Calculations with r2SCAN in VASP supply the net spin moments per atom of 9 crystals of space group P-1, which the following table sets side by side. All calculations start from crystal structures that PBE+U has already relaxed. One column, the mean atomic mass, stands apart: the formula determines it, not the calculations.

| crystal | net moment per atom (μB) | mean atomic mass (u) |
|---|---|---|
| V6Fe2NiO18 | 0.37 | 28.3 |
| V4Cr2Co3O18 | 0.18 | 28.6 |
| ScNi2O4 | 0.14 | 32.3 |
| Na2Co5Ge4O14 | 0.12 | 34.2 |
| RbMnCuF6 | 0.00 | 35.3 |
| Na2CrI6O18 | 0.07 | 42.5 |
| Ca2CoTe3O9 | 0.00 | 44.4 |
| CoNi3Sb4O12 | 0.05 | 45.7 |
| Cs4NiGe2O7 | 0.00 | 60.5 |

The table shows an opposing tendency: a larger net spin moment per atom usually goes with a lower mean atomic mass. Compare CoNi3Sb4O12 with RbMnCuF6. The net spin moment per atom is larger for CoNi3Sb4O12, 0.05 μB against 0.00 μB, and still the mean atomic mass of CoNi3Sb4O12 is higher: 45.7 u against 35.3 u.